**Table: Young's modulus and Poisson's ratio of crystals of space group P-6m2**

Entries: 12 crystals of space group P-6m2. Columns: Young's modulus and Poisson's ratio, as calculated with PET-MAD-S 1.6+D3(BJ) in UPET.

| crystal | Young's modulus (GPa) | Poisson's ratio |
|---|---|---|
| Y5AlP6 | 46 | 0.3880 |
| MoTeSe | 70 | 0.1905 |
| Y4As2Se3 | 70 | 0.3171 |
| InBAsN | 87 | 0.2883 |
| GaBN2 | 56 | 0.3993 |
| Ga4Se3S | 53 | 0.2543 |
| GaTlTeSe | 37 | 0.2831 |
| W2TeSe3 | 71 | 0.2360 |
| In2SeS | 41 | 0.2781 |
| Ga2SeS | 54 | 0.2511 |
| Ga4Te3Se | 43 | 0.2392 |
| GaInSeS | 46 | 0.2615 |

The Young's modulus ranges from 37 GPa for GaTlTeSe to 87 GPa for InBAsN. No clear link between the Poisson's ratio and the Young's modulus is visible here. Mean Young's modulus: 48 GPa for the 6 crystals that contain gallium, 64 GPa for the rest. The Poisson's ratio of InBAsN is 0.2883, that of GaTlTeSe is 0.2831, nearly the same. The Young's modulus is 87 GPa for InBAsN but 37 GPa for GaTlTeSe.